## Table of surface energy, band gap, electron affinity and mean nearest-neighbour distance for films that contain antimony

The data set covers 17 films that contain antimony. For each of them the surface energy, band gap, electron affinity and mean nearest-neighbour distance were calculated in VASP with PBEsol, and the results are listed in the table.

```
crystal,crystal structure,film,surface energy (J/m²),band gap (eV),electron affinity (eV),mean nearest-neighbour distance (Å)
In3Sb2P(010),Imm2,6.7 Å,0.505,0.26,4.54,2.66
Sb4AsPS4(010),Cm,7.9 Å,0.543,0.32,4.91,2.47
LiSnSb(100),Cmc2_1,8.5 Å,0.406,0.39,3.95,2.85
Al2GaSb3(010),Imm2,13.1 Å,0.657,0.52,4.20,2.66
GeSb2Se4(11-20),R-3m,7.7 Å,0.105,0.55,4.23,2.51
BaCd2Sb2(10-11),P-3m1,7.3 Å,0.319,0.58,3.20,2.92
GaAlSb2(010),Pmc2_1,7.5 Å,0.543,0.65,4.08,2.63
AlGa2SbAs2(100),I-4m2,8.2 Å,0.655,0.66,4.11,2.48
SrHfBiSb(11-20),R3m,4.3 Å,0.650,0.74,3.47,2.93
In5BiSb4(11-20),R3m,4.6 Å,0.348,0.97,3.75,2.80
Ga3In2Sb5(100),Imm2,4.4 Å,0.427,0.97,3.87,2.65
AlSb(11-20),wurtzite,10.9 Å,0.573,1.06,3.94,2.65
Ga4CdSb4S(11-20),R3m,4.3 Å,0.428,1.16,3.81,2.52
Ga2In3Sb2As3(11-20),R3m,4.3 Å,0.406,1.28,3.74,2.54
Al2InSb3(100),Imm2,4.4 Å,0.481,1.30,3.74,2.66
NaSbO2(001),C2/c,10.9 Å,0.469,1.52,3.22,2.06
AlInSbP(11-20),R3m,4.2 Å,0.391,1.64,3.74,2.45
```

The electron affinity is largest for Sb4AsPS4(010), with 4.91 eV, and smallest for BaCd2Sb2(10-11), with 3.20 eV. Across the table, crystals with a larger electron affinity tend to have a smaller band gap, although the trend is not strict. An example that runs the other way is Ga4CdSb4S(11-20), whose electron affinity of 3.81 eV is larger than the 3.20 eV of BaCd2Sb2(10-11), while its band gap, 1.16 eV, is larger than the 0.58 eV found for BaCd2Sb2(10-11). Although the electron affinity of BaCd2Sb2(10-11) is close to that of NaSbO2(001), at 3.20 eV compared with 3.22 eV, the two crystals have clearly different band gaps, 0.58 eV for BaCd2Sb2(10-11) and 1.52 eV for NaSbO2(001).